Maximum gap near the Fermi level and maximum atomic spin moment of arsenic vacancies in crystals that contain arsenic

Using VASP with HSE06, I obtained maximum gap near the Fermi level and maximum atomic spin moment for 13 arsenic vacancies in crystals that contain arsenic. These are listed in the table. The crystal structures were relaxed beforehand with PBE.

| crystal | crystal structure | defect | max. gap near the Fermi level (eV) | max. spin moment of an atom (μB) |
|---|---|---|---|---|
| AlGa4As5 | Cm | As vacancy (site 3 of 5), cell of 29 atoms | 0.888 | 0.16 |
| GaInSbAs | R3m | As vacancy, cell of 27 atoms | 0.735 | 0.06 |
| In3AsP2 | I-4m2 | As vacancy, cell of 29 atoms | 0.284 | 0.06 |
| Al5As4P | R3m | As vacancy (site 1 of 4), cell of 29 atoms | 0.837 | 0.08 |
| AlGa4As4P | R3m | As vacancy (site 3 of 4), cell of 29 atoms | 0.591 | 0.14 |
| Al2AsP | P-4m2 | As vacancy, cell of 31 atoms | 0.442 | 0.04 |
| Al3As2P | Cm | As vacancy (site 3 of 4), cell of 35 atoms | 0.748 | 0.06 |
| Al4As3P | Amm2 | As vacancy (site 2 of 2), cell of 31 atoms | 0.933 | 0.07 |
| Al3Ga3SbAs5 | P3m1 | As vacancy (site 2 of 5), cell of 35 atoms | 0.358 | 0.07 |
| Be2SiGeAs4 | I-4 | As vacancy, cell of 31 atoms | 0.390 | 0.15 |
| AlAs | zinc blende | As vacancy, cell of 53 atoms | 0.983 | 0.05 |
| InAs | Imm2 | As vacancy, +2.25% biaxial strain in the (110) plane, cell of 31 atoms | 0.503 | 0.04 |
| Al4AsP3 | Amm2 | As vacancy, −1% biaxial strain in the (001) plane, cell of 31 atoms | 1.131 | 0.08 |

In this table, knowing the maximum atomic spin moment of a crystal tells me little about its maximum gap near the Fermi level. I find the largest maximum gap near the Fermi level for the As vacancy in Al4AsP3 (1.131 eV) and the smallest for the As vacancy in In3AsP2 (0.284 eV).